Work function and density of states near the Fermi level in a set of films with (100) faces

For this report, the work function and density of states near the Fermi level of 6 films with (100) faces were calculated with MS2 using GPAW 26.7.0, and the results are collected in the following table. Before these calculations, the structures of the crystals had been relaxed with a different method, r2SCAN.

```
crystal        crystal structure    film  work function (eV)  DOS within 0.2 eV of the Fermi level (states/eV per atom)
CoP(100)                    Pnma  12.5 Å                5.11                                                      0.431
LaRhGe3(100)                I4mm   8.8 Å                4.11                                                      0.484
NiAg2Sn(100)              P4/nmm   8.4 Å                4.46                                                      0.442
NaAlGe(100)               P4/nmm  12.4 Å                3.29                                                      0.065
CaPd2Ge2(100)             I4/mmm   8.5 Å                4.10                                                      0.527
CrO2(100)               P4_2/mnm  11.0 Å                6.56                                                      0.239
```

Comparing the density of states near the Fermi level with the work function, no clear relation between the two can be seen for these crystals. Taking only the 3 crystals that contain germanium, the mean work function is 3.83 eV, while for the remaining crystals it is 5.38 eV. The work function ranges from 3.29 eV for NaAlGe(100), which has the smallest work function, up to 6.56 eV for CrO2(100), which has the largest work function.